# Germanium-doped crystals: change in volume per atom and distance to the site's neighbours

For 12 germanium-doped crystals, the change in volume per atom and distance to the site's neighbours were calculated with MACE-MPA-0. The calculations were run in MACE, and the results are collected in the table.

```
crystal     crystal structure                                                             defect  change in volume (%)  mean distance to neighbours (Å)
CdSe                 wurtzite                                         Ge-doped, cell of 36 atoms                   0.6                             2.79
InSb                 wurtzite                                         Ge-doped, cell of 36 atoms                  -0.7                             2.74
Ta2Si                    Ibam  Ge-doped, −1% biaxial strain in the (100) plane, cell of 24 atoms                   0.3                             2.62
BiVO4                  I4_1/a                                         Ge-doped, cell of 24 atoms                  -0.3                             2.50
Ga2In2AsP3                R3m                                         Ge-doped, cell of 32 atoms                   0.6                             2.50
Al4CuRu                  R-3m                                         Ge-doped, cell of 24 atoms                  -0.2                             2.47
Al6GaAs2P5                R3m                                         Ge-doped, cell of 42 atoms                   0.3                             2.46
SiC                      Imm2                                         Ge-doped, cell of 30 atoms                   0.9                             2.01
ScGa2InO6                  R3                                         Ge-doped, cell of 40 atoms                  -1.2                             1.98
Al2GaIn2N5                R3m                                         Ge-doped, cell of 30 atoms                  -1.8                             1.89
ZnO               zinc blende                                         Ge-doped, cell of 32 atoms                   1.2                             1.83
SiO2                     C2/c                                         Ge-doped, cell of 24 atoms                   2.3                             1.75
```

The change in volume per atom of Ge-doped SiO2, 2.3 %, is the largest value in the table. At the other end, -1.8 % is obtained for Ge-doped Al2GaIn2N5. Between distance to the site's neighbours and change in volume per atom, no clear connection can be made out for these crystals.